We calculate the maximum gap near the Fermi level and maximum atomic spin moment of 12 point defects in crystals that contain boron with PBEsol, using SIESTA, and collect the values in the table below. All calculations use structures relaxed beforehand with r2SCAN.

```
crystal  crystal structure                                      defect  max. gap near the Fermi level (eV)  max. spin moment of an atom (μB)
CrBO3                 R-3c                   P-doped, cell of 40 atoms                                 0.9                               2.8
Ga2B3N5                 Cm   N vacancy (site 2 of 5), cell of 29 atoms                                 1.6                               0.2
B3BiO6                  C2   B vacancy (4-fold site), cell of 29 atoms                                 2.8                               0.7
BN             zinc blende                  Cd-doped, cell of 54 atoms                                 3.4                               0.1
CuBC4N4              P-43m                  Se-doped, cell of 40 atoms                                 1.8                               0.5
AlBN2                  R3m   N vacancy (next to 1 B), cell of 27 atoms                                 2.0                               0.3
B2O3                P3_121            F interstitial, cell of 46 atoms                                 5.0                               0.5
BSbO4             I4_1/amd                                      25% Mo                                 1.4                               0.7
LiSiBO4                I-4                  Sn-doped, cell of 35 atoms                                 3.2                               0.3
Mg3BN3              P4/mmm  Mg vacancy (5-fold site), cell of 55 atoms                                 0.8                               0.4
BPO4                   I-4                 B vacancy, cell of 29 atoms                                 6.6                               0.6
Al3B4N7                R3m                                     4.76% C                                 2.5                               0.5
```

Sorting by maximum atomic spin moment leaves the maximum gap near the Fermi level without a recognizable pattern.